This section collects band gap, density, volume per atom and minimum optical phonon frequency for 13 crystals that contain sulfur. All values are my own rVV10 results from the unnamed code.

```
crystal             band gap (eV)  density (g/cm³)  volume per atom (Å³)  min. optical phonon at Γ (cm⁻¹)
WTeS (P-6m2)                 0.00             8.55                  22.2                             22.8
Hg2SeS (P4/mmm)              0.00             9.03                  23.6                             35.1
Sn2TeSeS2 (P3m1)             0.00             5.17                  27.2                           -174.0
TiWTe2S2 (P-6m2)             0.00             6.79                  22.5                             20.5
IrOsS4 (P2/m)                0.00             7.71                  18.3                           -136.3
Sc2GeS4 (R3m)                0.25             3.11                  22.2                             35.6
Pb2SeS (P4/nmm)              0.36             7.54                  28.9                             16.4
Sn2S3 (Pnma)                 0.50             4.52                  24.5                             29.9
HfTiS6 (Pm)                  0.64             4.32                  20.1                             54.4
Sn3SeS5 (R3)                 0.81             4.54                  24.2                             64.5
H11C23S2O2F5 (P-1)           1.57             1.76                  10.5                             35.0
H3C4S (P2_1/c)               2.38             1.51                  11.4                             35.4
SiS2 (Ibam)                  2.45             2.10                  24.4                             82.0
```

Where the minimum optical phonon frequency is higher, the band gap tends to be larger too. Hg2SeS and Pb2SeS go against this: Hg2SeS has the higher minimum optical phonon frequency of the two (35.1 cm⁻¹ against 16.4 cm⁻¹), yet its band gap is smaller (0.00 eV against 0.36 eV). With minimum optical phonon frequency values of 35.1 cm⁻¹ and 35.4 cm⁻¹, Hg2SeS and H3C4S are almost equal in this respect, yet their band gap differs clearly: 0.00 eV against 2.38 eV. Negative values in the phonon frequency table stand for imaginary frequencies. Where one appears, I take it to mean that the structure is unstable as given.